### Maximum zone-centre phonon frequency without LO shift, volume per atom and density across a set of crystals of three elements

For 7 crystals of three elements, we calculated the maximum zone-centre phonon frequency without LO shift, volume per atom and density with CHGNet 0.3.0 in the chgnet package, and the results are listed in the table.

| crystal | structure | max. phonon at Γ, no LO shift (cm⁻¹) | volume per atom (Å³) | density (g/cm³) |
|---|---|---|---|---|
| ScBO3 | R-3c | 1119.3 | 10.3 | 3.3 |
| SiGeO4 | Pmn2_1 | 871.8 | 8.9 | 5.1 |
| TaSO | Cmmm | 544.2 | 15.4 | 8.2 |
| PbTiO3 | Amm2 | 532.7 | 13.0 | 7.7 |
| FeNi2O3 | P-3m1 | 379.4 | 9.7 | 6.3 |
| Zn3HgS4 | P-4m2 | 288.6 | 21.8 | 5.0 |
| LuPtBi | half-Heusler | 85.0 | 24.8 | 12.9 |

In most cases, going to a crystal with a larger volume per atom brings a lower maximum zone-centre phonon frequency without LO shift. TaSO and FeNi2O3 run against this: TaSO has the larger volume per atom (15.4 Å³ against 9.7 Å³), yet its maximum zone-centre phonon frequency without LO shift is higher (544.2 cm⁻¹ against 379.4 cm⁻¹). The maximum zone-centre phonon frequency without LO shift runs from 85.0 cm⁻¹ for LuPtBi up to 1119.3 cm⁻¹ for ScBO3.